Results for crystals of space group R3m: bulk modulus, maximum zone-centre phonon frequency without LO shift and estimated Vickers hardness

For 10 crystals of space group R3m, the bulk modulus, maximum zone-centre phonon frequency without LO shift and estimated Vickers hardness were calculated with PET-OMAD-S, using UPET 0.3.1. The results are given in the table below.

```
crystal    bulk modulus (GPa)  max. phonon at Γ, no LO shift (cm⁻¹)  estimated Vickers hardness (GPa)
Al8AsP7                  80.9                                   464                                 6
B5As2PN2                183.5                                  1090                                13
Al3InP4                  77.7                                   451                                 6
GaBAs2                   87.8                                   627                                 8
InBAs2                   69.0                                   604                                 5
AlIn4AsP4                64.5                                   425                                 5
Al4Sb3As                 53.9                                   345                                 4
Si7C3                   123.6                                   774                                10
Al3In2P5                 74.8                                   447                                 5
AlBAs2                   85.5                                   624                                 7
```

Of the crystals in the table, B5As2PN2 has the highest estimated Vickers hardness, at 13 GPa, and Al4Sb3As has the lowest, at 4 GPa. In most cases, a higher estimated Vickers hardness goes together with a higher bulk modulus. Moving one element down its group does not change the estimated Vickers hardness in one direction here: AlBAs2 7 GPa, GaBAs2 8 GPa, InBAs2 5 GPa.